# Crystals that contain gallium and their formation energy, density and volume per atom

Calculations with UPET 0.3.1 at the PET-MAD-S 1.6 level furnish the formation energy, density and volume per atom of the 12 crystals that contain gallium collected in the following table. The mean atomic mass depends only on the formula and is therefore not a calculated quantity.

| crystal | formation energy (eV/atom) | mean atomic mass (u) | density (g/cm³) | volume per atom (Å³) |
|---|---|---|---|---|
| Sc4GaN5 (R3m) | -1.5985 | 31.96 | 3.8 | 13.815 |
| Al4GaBN6 (Cm) | -1.2604 | 22.71 | 3.8 | 9.803 |
| LiGaPdCl6 (P-31c) | -1.1309 | 43.98 | 3.7 | 19.917 |
| Al3Ga2BN6 (Cm) | -1.0993 | 26.27 | 4.4 | 9.937 |
| Ga3AsP2 (Imm2) | -0.4896 | 57.67 | 4.5 | 21.052 |
| AlGaInAs3 (Cm) | -0.4698 | 72.72 | 4.9 | 24.578 |
| GaInAs2 (P-4m2) | -0.3907 | 83.60 | 5.4 | 25.571 |
| GaBAsN (Pmn2_1) | -0.3128 | 42.37 | 5.6 | 12.519 |
| AlGa5Sb5P (Cm) | -0.2549 | 84.61 | 5.1 | 27.430 |
| AlGa4Sb5 (Imm2) | -0.2401 | 91.47 | 5.2 | 29.039 |
| AlGa2In2Sb5 (R3m) | -0.2230 | 100.49 | 5.3 | 31.465 |
| GaIn2AsP2 (P-3m1) | -0.0650 | 72.71 | 6.0 | 20.092 |

The extremes of density are found in GaIn2AsP2 (6.0 g/cm³) and LiGaPdCl6 (3.7 g/cm³). In most cases, the crystal with the higher density of a given pair is also the one with the higher formation energy. The tendency does not hold for GaInAs2 and AlGa5Sb5P. Although the density of GaInAs2 is higher (5.4 g/cm³ as against 5.1 g/cm³), its formation energy of -0.3907 eV/atom is lower than the -0.2549 eV/atom of AlGa5Sb5P. A mean density of 5.4 g/cm³ is found for the 4 crystals that contain indium, and one of 4.5 g/cm³ for the remaining crystals.